The net spin moment per atom, density and volume per atom below were calculated for 9 crystals of space group P2/m with PBE, using VASP.

```
crystal       net moment per atom (μB)  density (g/cm³)  volume per atom (Å³)
MnNiO2                             0.0            6.025                 10.03
Hf2TiNbO8                          0.0            7.179                 12.06
AlCo                               0.2            5.948                 11.99
Co3Ag3Au2Sn4                       0.2           10.698                 17.71
Li4FeCuO4                          0.3            3.634                  9.65
ZrCrAgTe4                          0.4            6.327                 28.55
NaFe2S4                            0.4            3.350                 18.62
ZnFe6Si                            1.7            7.543                 11.79
MnFe2Co                            2.0            8.231                 11.38
```

The largest volume per atom belongs to ZrCrAgTe4 (28.55 Å³), the smallest to Li4FeCuO4 (9.65 Å³). Volume per atom and density are not clearly related in these data.

The density is set by two quantities: the mean atomic mass and the volume per atom. Their ratio in u/Å³, times 1.6605, is the density in g/cm³. For the 3 crystals that contain oxygen, the mean volume per atom comes to 10.58 Å³. The remaining crystals give 16.67 Å³. Such calculations say nothing about whether every one of these crystals can be made, and some have been described only on paper.